The band gaps of 13 crystals that contain oxygen are given below. These values come from calculations with GLLB-SC in GPAW. The crystal structures were relaxed beforehand with PBE. One column is not a calculated result. The mean atomic mass follows from the formula of each crystal.

\begin{tabular}{lrr}
\hline
crystal & mean atomic mass (u) & band gap (eV) \\
\hline
HfO2 (Pnma) & 70.16 & 8.3 \\
Si2GeO6 (C222) & 24.98 & 7.8 \\
ZrO2 (P4\_2/nmc) & 41.07 & 7.2 \\
Ba2ZrSnO6 (Fm-3m) & 58.06 & 6.3 \\
KZr2BiO6 (Pmm2) & 52.65 & 5.9 \\
Ba2ZrTiO6 (Amm2) & 50.97 & 5.1 \\
Zr2HfTiO8 (Amm2) & 44.73 & 4.8 \\
Ba2YBiO6 (Fm-3m) & 66.85 & 4.0 \\
ZrPbSeO2 (P4mm) & 81.88 & 3.8 \\
Nb2O5 (Pmm2) & 37.97 & 3.4 \\
PbSbAsO6 (P312) & 55.54 & 3.4 \\
LiGaO2 (P4/mmm) & 27.17 & 2.6 \\
GeSnO4 (P-4m2) & 42.56 & 2.2 \\
\hline
\end{tabular}

Does the mean atomic mass follow the band gap? For these crystals, no clear pattern emerges. The calculations describe the crystals, but not whether they can be made. Some of these crystals have never existed outside of calculations.